The values in this table are elastic constants C44 for 12 crystals that contain lithium, calculated in SIESTA 5.4.2 at the PBEsol level. The average atomic mass is just a consequence of the composition, so it is not an output of the calculations.

\begin{tabular}{lrr}
\hline
crystal & C44 (GPa) & mean atomic mass (u) \\
\hline
LiPt7 (Fm-3m) & 130.23 & 172 \\
LiTaO3 (R3c) & 91.69 & 47 \\
LiAg7 (Fm-3m) & 59.53 & 95 \\
LiGa2Ag (Heusler) & 44.51 & 64 \\
NaLi2P (Heusler) & 38.03 & 17 \\
LiMgAs (half-Heusler) & 36.44 & 35 \\
Li3In (Fm-3m) & 31.56 & 34 \\
SrLiN (P4\_2/mmc) & 26.56 & 36 \\
Li3Ag (Fm-3m) & 24.36 & 32 \\
Li2TlPb (Heusler) & 23.12 & 106 \\
Li3Bi (P6\_3/mmc) & 14.09 & 57 \\
Li3TlTe3 (Pm-3m) & 5.25 & 87 \\
\hline
\end{tabular}

At the top end of the elastic constant C44 column sits LiPt7 with 130.23 GPa. At the bottom end sits Li3TlTe3 with 5.25 GPa. For these crystals, knowing the mean atomic mass does not help much in guessing the elastic constant C44.